### Computed elastic constant C33 and minimum optical phonon frequency of crystals that contain selenium

Below you will find elastic constant C33 and minimum optical phonon frequency of 11 crystals that contain selenium. The numbers come from SevenNet-0+D3(BJ) calculations run in SevenNet 0.13.0.

```
crystal      structure  C33 (GPa)  min. optical phonon at Γ (cm⁻¹)
Al2GaInSe6          R3      105.2                            43.73
InSe          P6_3/mmc       53.1                            10.58
BiSbTeSe2         R-3m       52.6                            17.21
Al2SeS           P-6m2       32.4                            19.80
Ga2Tl2TeSe3       P3m1       31.1                            11.97
Al4Te2SeS         P3m1       41.0                            23.23
Sb2As2Te5Se        R3m       66.2                            14.47
MgZnCd2Se4        P3m1       85.4                            26.10
Ga4TeSeS2          R3m       27.1                            17.70
Ga3InSe4          P3m1       43.6                            18.45
Hg4TeSe3          P3m1       62.7                            10.06
```

Of all the crystals listed, Al2GaInSe6 has the highest elastic constant C33 (105.2 GPa) and Ga4TeSeS2 the lowest (27.1 GPa). Knowing the elastic constant C33 of a crystal here tells you little about its minimum optical phonon frequency. The 3 crystals that contain sulfur have a mean elastic constant C33 of 33.5 GPa, against 62.5 GPa for the rest.